### Computed values of formation energy, mean nearest-neighbour distance, bulk modulus and Debye temperature for crystals of space group C222

UPET calculations at the PET-MAD-S 1.6 level were carried out for 11 crystals of space group C222, and the resulting formation energy, mean nearest-neighbour distance, bulk modulus and Debye temperature are tabulated below.

| crystal | formation energy (eV/atom) | mean nearest-neighbour distance (Å) | bulk modulus (GPa) | elastic Debye temperature (K) |
|---|---|---|---|---|
| AuPdPb8 | −0.1106 | 2.9153 | 41.39 | 103.31 |
| In8CuAu | −0.0916 | 2.7485 | 53.03 | 128.27 |
| In3SbP2 | −0.2834 | 2.6121 | 56.29 | 247.13 |
| AlGa4InAs6 | −0.4514 | 2.4727 | 62.46 | 311.79 |
| Si4GeSn | 0.0919 | 2.4237 | 74.59 | 402.96 |
| Sr2AuPd3Ge4 | −0.6793 | 2.6985 | 77.85 | 238.99 |
| Ca2Au3PdSi4 | −0.5851 | 2.5865 | 95.43 | 277.80 |
| Ca2AuPd3Si4 | −0.7456 | 2.5707 | 102.04 | 324.11 |
| Ti2VGe6 | −0.2985 | 2.6019 | 117.38 | 462.74 |
| TaNb2Ge6 | −0.2840 | 2.6601 | 139.11 | 460.72 |
| TiNb2Si6 | −0.5351 | 2.5515 | 154.29 | 692.42 |

Among the crystals listed, TiNb2Si6 has the highest Debye temperature, at 692.42 K, and AuPdPb8 the lowest, at 103.31 K. Crystals with a higher Debye temperature tend to have a higher bulk modulus as well. Against this trend, the bulk modulus of AlGa4InAs6 (62.46 GPa) is lower than that of Sr2AuPd3Ge4 (77.85 GPa), even though the Debye temperature of AlGa4InAs6 (311.79 K) is higher than that of Sr2AuPd3Ge4 (238.99 K). A mean Debye temperature of 214.50 K is found for the 5 crystals that contain gold, compared with 429.63 K for the remainder.